### Comparing band gap and mean nearest-neighbour distance across crystals that contain lithium

The band gap and mean nearest-neighbour distance shown below were not measured but calculated, with PBE in CP2K, for 19 crystals that contain lithium.

```
crystal                    band gap (eV)  mean nearest-neighbour distance (Å)
NaLiO (Pnma)                       3.297                                 2.12
Li18Si3Pb5 (P3m1)                  0.000                                 2.71
LiCu3O2 (R-3m)                     1.093                                 1.86
KLi2AgF4 (I-4)                     2.644                                 2.06
Li4GaIn2As (R-3m)                  0.000                                 2.76
Li18Ga5Si3 (P3m1)                  0.000                                 2.57
LiNiBrO6 (P312)                    0.785                                 1.90
LiPd2BiO4 (P4/nmm)                 0.270                                 2.02
KLiF2 (I-42d)                      6.235                                 2.09
LiAg2Sb (Heusler)                  0.000                                 2.94
LiZn2Ir (Heusler)                  0.000                                 2.62
LiPd7 (Fm-3m)                      0.000                                 2.78
LiNb2AgN3F3 (C2)                   1.211                                 1.97
Na7LiO4 (P-43m)                    1.939                                 2.37
LiMgF3 (cubic perovskite)          5.733                                 2.14
Li2PbO3 (C2/c)                     0.908                                 2.19
Li4Mg2SnPb (R-3m)                  0.000                                 2.92
NaLiCr2F8 (Immm)                   1.605                                 1.96
LiHg2Si2 (P4/mbm)                  0.000                                 2.60
```

There is a clear inverse trend between the mean nearest-neighbour distance and the band gap. On the whole, the crystals with a larger mean nearest-neighbour distance show a smaller band gap. The comparison of LiMgF3 with LiNiBrO6 goes against the trend. Although LiMgF3 has the larger mean nearest-neighbour distance of the two, 2.14 Å rather than 1.90 Å, its band gap is larger: 5.733 eV against 0.785 eV. Two crystals can be alike in one property and quite different in another. KLi2AgF4 and KLiF2 have nearly the same mean nearest-neighbour distance, 2.06 Å and 2.09 Å, but their band gap differs clearly, at 2.644 eV and 6.235 eV. Reading down the column, we find that the mean nearest-neighbour distance is largest for LiAg2Sb, at 2.94 Å, and smallest for LiCu3O2, at 1.86 Å.